What you see in the table are the mean nearest-neighbour distance, formation energy and effective electron mass of 10 crystals of space group Amm2, calculated with PBEsol using VASP. Keep in mind that a calculation of this kind cannot show whether each of these crystals can actually be made. Some of them exist only on paper.

```
crystal        mean nearest-neighbour distance (Å)  formation energy (eV/atom)  electron mass (mₑ)
K2PtIBr3                                      2.72                     -1.1861               0.607
SrCdS2O8                                      1.64                     -1.8842               0.520
KScZr2O6                                      2.09                     -3.1342               1.469
MgZnCd2S4                                     2.40                     -0.8199               0.180
Zn3CdTe2SeS                                   2.48                     -0.5018               0.086
Zr2TlSbO6                                     2.09                     -2.4955               0.368
ZrSn2Pb3O9                                    2.10                     -1.8584               0.454
Li5PS4Cl2                                     2.22                     -1.2569               1.223
Ga4SiSnO10                                    1.87                     -2.0100               0.284
SnPbBiSbCl2O4                                 2.38                     -1.3568               0.381
```

The mean nearest-neighbour distance is largest for K2PtIBr3 (2.72 Å) and smallest for SrCdS2O8 (1.64 Å). If you sort by formation energy, the mean nearest-neighbour distance tends to climb along with it. It is a tendency, not a strict rule.

SrCdS2O8 and KScZr2O6 go against the trend. SrCdS2O8 has the higher formation energy of the two (-1.8842 eV/atom versus -3.1342 eV/atom), but its mean nearest-neighbour distance of 1.64 Å is smaller than the 2.09 Å we get for KScZr2O6. For SrCdS2O8 and ZrSn2Pb3O9 the formation energy is almost equal, -1.8842 eV/atom versus -1.8584 eV/atom. The mean nearest-neighbour distance is not: 1.64 Å versus 2.10 Å.